# Calculated elastic constant C13, mean nearest-neighbour distance and bulk modulus of crystals that contain lutetium

The table below lists the elastic constant C13, mean nearest-neighbour distance and bulk modulus of 10 crystals that contain lutetium, all of which were calculated with PBEsol in VASP 6.6.1.

```
crystal,C13 (GPa),mean nearest-neighbour distance (Å),bulk modulus (GPa)
LuVS4 (I4_1/amd),41.9,2.222,65
LuAlIn2 (P4/mmm),47.4,3.107,70
Lu2C (R-3m),24.0,2.383,74
LiLuO2 (I4_1/amd),78.0,2.170,110
LaLuO3 (P-6m2),53.1,2.289,110
LuAu2 (I4/mmm),92.9,2.929,127
LuInO3 (R-3c),86.8,2.067,137
LuYSc2O6 (R3),109.2,2.112,168
LuInN2 (I4_1/amd),126.1,2.308,179
LuGa2BiO6 (P4/mmm),125.5,2.056,197
```

In most cases, the crystals whose elastic constant C13 is higher are also those whose bulk modulus is higher. The comparison between LuVS4 and Lu2C runs the other way. Although the elastic constant C13 of LuVS4 is higher, at 41.9 GPa against 24.0 GPa, its bulk modulus is lower, at 65 GPa against 74 GPa. Among these crystals, LuInN2 has the highest elastic constant C13, at 126.1 GPa, while Lu2C has the lowest, at 24.0 GPa.